The mean nearest-neighbour distance and surface energy of 10 films with (010) faces, calculated at the SevenNet-0 level with SevenNet, are listed in the table.

| crystal | crystal structure | film | mean nearest-neighbour distance (Å) | surface energy (J/m²) |
|---|---|---|---|---|
| Al3Ga3Sb2As4(010) | Cm | 18.8 Å | 2.4987 | 0.59 |
| Fe2CoNi(010) | Cm | 6.3 Å | 2.4157 | 2.37 |
| NiRuSi2(010) | Pmn2_1 | 16.4 Å | 2.3782 | 1.83 |
| Na3BiO4(010) | P2/c | 13.4 Å | 2.2155 | 0.55 |
| Ba2LaTaO6(010) | C2/m | 9.2 Å | 2.1746 | 1.00 |
| SrZnO2(010) | Pnma | 5.0 Å | 2.0338 | 1.21 |
| LaTaO4(010) | Cmc2_1 | 15.0 Å | 2.0326 | 0.74 |
| VMnAlB2(010) | Amm2 | 5.8 Å | 2.0140 | 2.70 |
| TiGeO4(010) | Cmmm | 12.9 Å | 1.8825 | 0.65 |
| SiGeO4(010) | Cmmm | 9.3 Å | 1.8161 | 1.02 |

The upper end of the mean nearest-neighbour distance range is occupied by Al3Ga3Sb2As4(010) (2.4987 Å) and the lower end by SiGeO4(010) (1.8161 Å). No clear relation between mean nearest-neighbour distance and surface energy is apparent in this set. Similar mean nearest-neighbour distances are obtained for SrZnO2(010) and VMnAlB2(010) (2.0338 Å against 2.0140 Å), whereas their surface energies are clearly distinct (1.21 J/m² against 2.70 J/m²).